For 8 crystals that contain lead, the Debye temperature, Young's modulus and longitudinal speed of sound were calculated with MACE-MPA-0 using MACE, and the results are given below.

```
crystal,structure,elastic Debye temperature (K),Young's modulus (GPa),longitudinal speed of sound (km/s)
TiNi4PbO8,F-43m,435.6,147,5.684
HfPbO3,P4/mbm,397.5,218,5.250
NbPbAsO6,P312,345.1,101,4.892
La8Sn5Pb,I-4,190.3,58,3.178
Pb4Te3S,Pm-3m,165.7,51,2.918
Pb2SeS,P3m1,154.1,39,2.613
SrSnPb,P6_3/mmc,135.1,31,2.631
LaPbBi2,P4/mmm,94.9,23,2.455
```

The Young's modulus ranges from 23 GPa for LaPbBi2 to 218 GPa for HfPbO3. The Debye temperature generally follows the Young's modulus: a higher Young's modulus mostly comes with a higher Debye temperature.

HfPbO3 has a higher Young's modulus than TiNi4PbO8 (218 GPa against 147 GPa), yet its Debye temperature is lower: 397.5 K against 435.6 K. Averaged over the 3 crystals that contain oxygen, the Young's modulus is 155 GPa, compared with 40 GPa for the rest.